Mean nearest-neighbour distance, formation energy and band gap across a set of crystals that contain barium

For 15 crystals that contain barium the table gives mean nearest-neighbour distance, formation energy and band gap. The numbers were calculated with PBE, run in CP2K. Mean atomic mass is read off the composition, so it is not a result of the runs.

| crystal | structure | mean atomic mass (u) | mean nearest-neighbour distance (Å) | formation energy (eV/atom) | band gap (eV) |
|---|---|---|---|---|---|
| BaPd2AsP | P4mm | 91.2 | 2.67 | -0.7401 | 0.00 |
| Ba3BiP | P6_3/mmc | 130.4 | 3.26 | -0.9097 | 0.00 |
| BaTiSe3 | Amm2 | 84.4 | 2.64 | -1.4533 | 0.00 |
| BaMgF4 | P4/mmm | 39.6 | 2.39 | -3.4135 | 4.98 |
| Ba4ZrHfTi2O12 | I4/mmm | 55.3 | 2.21 | -3.2183 | 2.16 |
| Ba2CaReS6 | I4/m | 69.3 | 2.58 | -1.2966 | 0.00 |
| BaSrO2 | P4/mmm | 64.2 | 2.73 | -2.5573 | 2.35 |
| BaCaZr2O6 | P4/mmm | 45.6 | 2.27 | -3.2121 | 3.18 |
| BaSrAl2As2 | Pm | 71.5 | 2.82 | -0.6431 | 0.00 |
| Ba2MgTe3 | P-6 | 113.6 | 2.97 | -1.1278 | 0.95 |
| BaTiTe2H2 | Pmm2 | 73.7 | 2.36 | -0.6452 | 0.27 |
| BaRu2As2 | I4/mmm | 97.9 | 2.67 | -0.6354 | 0.00 |
| BaSrZrHfO6 | I-4 | 59.1 | 2.23 | -3.3579 | 3.55 |
| Ba2ZrTe4 | I4/mmm | 125.2 | 3.02 | -1.3078 | 0.00 |
| BaCo2CN | Fmmm | 56.2 | 2.08 | -0.1044 | 0.00 |

A higher mean atomic mass usually comes with a larger mean nearest-neighbour distance here, with some exceptions. The trend fails for BaTiSe3 and BaSrO2. BaTiSe3 leads in mean atomic mass, 84.4 u to 64.2 u, and yet its mean nearest-neighbour distance of 2.64 Å is smaller than the 2.73 Å of BaSrO2. Compare BaSrZrHfO6 with BaMgF4 as well. The mean atomic mass is higher for BaSrZrHfO6, 59.1 u against 39.6 u, yet the mean nearest-neighbour distance of BaSrZrHfO6 is smaller: 2.23 Å against 2.39 Å for BaMgF4. Looking at mean nearest-neighbour distance, the range runs from 2.08 Å for BaCo2CN up to 3.26 Å for Ba3BiP. The band gaps here come from PBE, which usually puts them below the measured values. These results do not settle whether every crystal here can be made. Some of them are only known on paper.